# Results for cobalt-doped crystals: change in volume per atom and substitution energy

Below you will find change in volume per atom and substitution energy of 20 cobalt-doped crystals. The numbers come from SevenNet-l3i5 calculations run in SevenNet.

\begin{tabular}{lrrrr}
\hline
crystal & crystal structure & defect & change in volume (\%) & substitution energy (eV) \\
\hline
SiN2 & Pa-3 & Co-doped, cell of 48 atoms & 0.44 & 3.3 \\
Al2Fe6C & P4/mmm & Co-doped, cell of 36 atoms & 0.23 & -0.2 \\
NiCu & P4/mmm & Co-doped, cell of 32 atoms & 0.22 & 0.1 \\
ScAlGa2N4 & P-42m & Co-doped, cell of 32 atoms & 0.13 & 4.3 \\
AlNiAg & I4mm & Co-doped, cell of 27 atoms & -0.04 & 0.4 \\
HfNi2 & cubic Laves & Co-doped, cell of 24 atoms & -0.06 & 0.1 \\
AlInCu2S4 & I-4 & Co-doped, cell of 32 atoms & -0.13 & 0.7 \\
FeNi & P4/mmm & Co-doped, cell of 32 atoms & -0.13 & 0.1 \\
Ni3PtSi4 & Pm & Co-doped, cell of 32 atoms & -0.20 & -0.1 \\
NbCuPd6 & P4/mmm & Co-doped, cell of 32 atoms & -0.21 & 0.9 \\
Hf2Mn & Fd-3m & Co-doped, cell of 24 atoms & -0.22 & -0.3 \\
FeNi3B4 & Pm & Co-doped, cell of 32 atoms & -0.24 & 0.0 \\
GaCuTe2 & R-3m & Co-doped, cell of 28 atoms & -0.48 & -0.1 \\
SiGe & C2/m & Co-doped, cell of 32 atoms & -0.67 & 0.9 \\
Ru & fcc & Co-doped, cell of 27 atoms & -0.85 & 0.2 \\
PtIr7 & Cmmm & Co-doped, cell of 32 atoms & -0.90 & -0.6 \\
GaP & zinc blende & Co-doped, cell of 54 atoms & -1.35 & 0.9 \\
LiGa2Pd & Heusler & Co-doped, cell of 32 atoms & -1.81 & 0.9 \\
Si5C & I-4m2 & Co-doped, cell of 54 atoms & -2.02 & -0.8 \\
PdSe2 & Pa-3 & Co-doped, cell of 24 atoms & -2.53 & 0.0 \\
\hline
\end{tabular}

For change in volume per atom, the range runs from −2.53 % for Co-doped PdSe2 up to 0.44 % for Co-doped SiN2. There is no obvious pattern connecting change in volume per atom with substitution energy in the table. Taking the 3 crystals that contain palladium as one group, their mean change in volume per atom is −1.52 %, while the rest of the table averages −0.37 %.

The defects are neutral, and their energies are for atoms exchanged with the pure elements.